For 10 crystals that contain sulfur, the band gap and effective electron mass were calculated with PBE using GPAW 26.7.0. The results are given in the table below. Before the properties were calculated, each structure had been relaxed at the r2SCAN level.

| crystal | structure | band gap (eV) | electron mass (mₑ) |
|---|---|---|---|
| ZnCd5Se5S | Cm | 0.68 | 0.07 |
| Zn2Cd9HgS12 | Cm | 1.07 | 0.12 |
| ZnBe5Cd3Hg3S12 | P31m | 0.81 | 0.16 |
| Ga2HgS4 | Aem2 | 1.07 | 0.19 |
| Pb2TeS | Pmm2 | 0.54 | 0.21 |
| Mg3Zn2BeCd2S8 | Cmm2 | 2.40 | 0.22 |
| GaCdS2Cl | P2/m | 0.73 | 0.22 |
| Mg3Al2S6 | R3 | 2.92 | 0.30 |
| Tl3AsS3 | R3m | 1.07 | 0.42 |
| Sc2BeP2S | P-6m2 | 0.41 | 0.60 |

No clear relation between the effective electron mass and the band gap was found in this table. The largest band gap in the set belonged to Mg3Al2S6, at 2.92 eV, while Sc2BeP2S had the smallest band gap, at 0.41 eV.